**Density of states near the Fermi level, net spin moment per atom and degree of spin polarisation near the Fermi level of crystals that contain sulfur**

For 14 crystals that contain sulfur I calculated the density of states near the Fermi level, net spin moment per atom and degree of spin polarisation near the Fermi level with LDA, running the calculations in VASP. The table lists the results. Note on the mean atomic mass: it is derived from the formula, not from the calculations.

| crystal | mean atomic mass (u) | DOS within 0.2 eV of the Fermi level (states/eV per atom) | net moment per atom (μB) | degree of spin polarisation (%) |
|---|---|---|---|---|
| Sr2TiMnS6 (Fm-3m) | 47 | 0.343 | 0.283 | 27 |
| SrFeSO2 (P4/mmm) | 42 | 0.384 | 0.690 | 46 |
| MnCdSb2S2 (Pm) | 79 | 0.485 | 0.331 | 49 |
| La2AlRuS6 (P4/mmm) | 60 | 0.486 | 0.119 | 12 |
| VWSe2S2 (P3m1) | 76 | 0.532 | 0.023 | 4 |
| FeHS2 (Pnnm) | 30 | 0.620 | 0.142 | 14 |
| SrCoSO2 (P4/mmm) | 42 | 0.771 | 0.494 | 66 |
| KTiSeS (Pmm2) | 49 | 0.787 | 0.217 | 56 |
| RbTiSeS (Pmm2) | 61 | 0.788 | 0.221 | 59 |
| NaTiSeS (Pmm2) | 45 | 0.811 | 0.193 | 46 |
| VMnS4 (Cmmm) | 39 | 0.811 | 0.225 | 14 |
| LiFeS2 (P-3m1) | 32 | 0.889 | 0.240 | 78 |
| Cs2Co3SN2 (P6/mmm) | 63 | 1.592 | 0.375 | 57 |
| NaSmS2 (R-3m) | 59 | 2.269 | 1.250 | 100 |

The degree of spin polarisation near the Fermi level is highest for NaSmS2, at 100 %, and lowest for VWSe2S2, at 4 %. As a rule, the degree of spin polarisation near the Fermi level is higher where the net spin moment per atom is larger, though not in every case.

Against this tendency, the degree of spin polarisation near the Fermi level of SrFeSO2 (46 %) is lower than that of LiFeS2 (78 %), although SrFeSO2 has a larger net spin moment per atom (0.690 μB against 0.240 μB). Replacing one element by the next one down its group raises the degree of spin polarisation near the Fermi level each time: NaTiSeS 46 %, KTiSeS 56 %, RbTiSeS 59 %. With net spin moment per atom values of 0.221 μB and 0.225 μB, RbTiSeS and VMnS4 are almost alike in this respect. Their degree of spin polarisation near the Fermi level values, 59 % and 14 %, are not.